For 12 crystals that contain germanium, the following table gives the band gaps as calculated with PBE0 in PySCF. We use crystal structures that were relaxed beforehand with r2SCAN. The column for mean atomic mass comes from the formula alone and not from the calculations.

| crystal | band gap (eV) | mean atomic mass (u) |
|---|---|---|
| Ge3SnS4 (C2/m) | 0.189 | 58.10 |
| Si3Ge4Sn (Pmm2) | 1.510 | 61.69 |
| SiGe (wurtzite) | 1.743 | 50.36 |
| BaAg2GeSe2S2 (Fmm2) | 1.534 | 80.97 |
| Si3Ge5 (P-43m) | 1.561 | 55.93 |
| Sc2GeTe4 (I-4m2) | 1.348 | 96.13 |
| SiGe3 (P-4m2) | 1.516 | 61.49 |
| GeCO4 (F-43m) | 6.215 | 24.77 |
| TiGeO4 (F-43m) | 6.771 | 30.75 |
| SiGe (Ama2) | 1.691 | 50.36 |
| Si7Ge (P-43m) | 1.653 | 33.65 |
| Si7Ge (Amm2) | 1.881 | 33.65 |

On the whole, the mean atomic mass falls as the band gap rises, with some exceptions. BaAg2GeSe2S2 and Ge3SnS4 go against this tendency: BaAg2GeSe2S2 has the larger band gap (1.534 eV against 0.189 eV), yet its mean atomic mass is higher (80.97 u against 58.10 u). SiGe (wurtzite) and Si7Ge (P-43m) form a further exception: SiGe (wurtzite) has the larger band gap (1.743 eV against 1.653 eV), yet its mean atomic mass of 50.36 u is higher than the 33.65 u of Si7Ge (P-43m).